### Crystals of space group I-4m2 that contain sulfur: volume per atom and density

The values of volume per atom and density in the table come from PET-MAD-S 1.6+D3(BJ) calculations in UPET on 10 crystals of space group I-4m2 that contain sulfur.

\begin{tabular}{lrr}
\hline
crystal & volume per atom (Å³) & density (g/cm³) \\
\hline
Ti3Si4SnS16 & 22.535 & 2.73 \\
TiSi4Sn3S16 & 23.054 & 3.09 \\
Zn2CdS3 & 21.026 & 4.47 \\
Zn7Se2S5 & 20.124 & 4.57 \\
ZnCd2S3 & 22.919 & 4.67 \\
Cd7Se2S5 & 25.901 & 5.06 \\
Cd5Se4S & 27.637 & 5.47 \\
Cd3Hg2SeS4 & 25.952 & 6.05 \\
CdHg4S5 & 25.566 & 6.98 \\
Hg7Se2S5 & 26.697 & 7.65 \\
\hline
\end{tabular}

Crystals with a higher density mostly have a larger volume per atom as well. Zn7Se2S5 and Ti3Si4SnS16 run against this tendency: Zn7Se2S5 has the higher density of the two (4.57 g/cm³ against 2.73 g/cm³), yet its volume per atom, 20.124 Å³, is smaller than that of Ti3Si4SnS16, 22.535 Å³. The tendency also fails for CdHg4S5 and Cd5Se4S. Here CdHg4S5 reaches 6.98 g/cm³ in density against 5.47 g/cm³ for Cd5Se4S, so its density is higher, yet its volume per atom is smaller, with 25.566 Å³ against 27.637 Å³. Dividing the mean atomic mass (in u) by the volume per atom (in Å³) and multiplying by 1.6605 yields the density in g/cm³. Splitting the table, we find a mean volume per atom of 21.356 Å³ for the 3 crystals that contain zinc and of 25.335 Å³ for all others. Going down the group in Zn7Se2S5 20.124 Å³, Cd7Se2S5 25.901 Å³, Hg7Se2S5 26.697 Å³, the volume per atom increases every time. Calculations of this kind do not show whether all of these crystals can be made, and some of them exist only on paper.